## Formation energies for a set of crystals that contain magnesium

This table gives calculated formation energies for 9 crystals that contain magnesium. The method is RPA@r2SCAN, and the calculations were done in VASP 6.6.1. Relaxation of the structures was done earlier, using r2SCAN. Unlike the other columns, the mean atomic mass needs no calculation. The formula fixes it.

| crystal | structure | formation energy (eV/atom) | mean atomic mass (u) |
|---|---|---|---|
| MgCN2 | R-3m | -0.6713 | 16 |
| MgCrN2 | P6_3/mmc | -0.7637 | 26 |
| NaMgP | P4/nmm | -0.7961 | 26 |
| Mg3SiO | Pm-3m | -1.1514 | 23 |
| Mg2PbS3 | P-3m1 | -1.3921 | 59 |
| MgCdO2 | P4/nmm | -2.0674 | 42 |
| Mg2TiGeO6 | C2/m | -2.6757 | 27 |
| Mg2TaAlO6 | Fm-3m | -2.7299 | 35 |
| MgHfO3 | R-3 | -3.4334 | 50 |

Among these crystals, MgCN2 has the highest formation energy (-0.6713 eV/atom) and MgHfO3 the lowest formation energy (-3.4334 eV/atom). Where the formation energy is higher, the mean atomic mass is mostly lower. Not every crystal fits. Mg2PbS3 has the higher formation energy (-1.3921 eV/atom, against -2.7299 eV/atom for Mg2TaAlO6) but the higher mean atomic mass (59 u, against 35 u).